In this exercise we work with 14 crystals that contain carbon, whose elastic constant C33 and mean nearest-neighbour distance were computed at the SevenNet-0 level in SevenNet.

| crystal | structure | C33 (GPa) | mean nearest-neighbour distance (Å) |
|---|---|---|---|
| ErNbInC | P6_3mc | 200 | 2.4762 |
| ScZrC2 | R-3m | 334 | 2.3529 |
| Zr6C5N | P-3m1 | 395 | 2.3366 |
| Hf6AlC7 | R-3m | 389 | 2.2882 |
| ZrWC2 | P-6m2 | 607 | 2.2541 |
| TaNbC2 | P4/mmm | 612 | 2.2462 |
| MoC | WC type | 726 | 2.2052 |
| Sc2Al2GeC2 | R3m | 215 | 2.1980 |
| Ta6CN2 | P312 | 388 | 2.1705 |
| ZrHfAl4C5 | R3m | 311 | 2.0917 |
| TaMo3CN3 | P3m1 | 438 | 1.9685 |
| TiMo2Si2C5 | R3m | 320 | 1.9545 |
| NbSiC2 | P6_3mc | 319 | 1.9338 |
| WSiC2 | P-4m2 | 285 | 1.9219 |

The mean nearest-neighbour distance ranges from 1.9219 Å for WSiC2 up to 2.4762 Å for ErNbInC. Plotted against each other, mean nearest-neighbour distance and elastic constant C33 would show no clear trend in this table.